## Calculated density and volume per atom of crystals of two elements

The calculations used RPBE+D4 in VASP 6.6.1 and cover 6 crystals of two elements. For each, the table gives the density and volume per atom.

| crystal | density (g/cm³) | volume per atom (Å³) |
|---|---|---|
| SiC (zinc blende) | 3.3 | 10.14 |
| BAs (zinc blende) | 5.4 | 13.22 |
| MoS2 (P6_3/mmc) | 5.3 | 16.68 |
| MoSe2 (P6_3/mmc) | 7.3 | 19.22 |
| MoTe2 (P6_3/mmc) | 8.3 | 23.48 |
| PdBi2 (C2/m) | 11.8 | 24.68 |

A higher density generally goes with a larger volume per atom, although not in every case. A departure from this pattern appears for BAs and MoS2. The density is higher for BAs (5.4 g/cm³) than for MoS2 (5.3 g/cm³), yet the volume per atom is smaller for BAs (13.22 Å³) than for MoS2 (16.68 Å³). We compute the density from the mean atomic mass and the volume per atom. The mass in u is divided by the volume in Å³. The quotient, multiplied by 1.6605, is the density in g/cm³. PdBi2 shows the largest volume per atom, 24.68 Å³. At the other end, SiC has the smallest volume per atom, 10.14 Å³. The series MoS2 16.68 Å³, MoSe2 19.22 Å³, MoTe2 23.48 Å³ replaces one element by the next one down its group. The volume per atom rises with each replacement.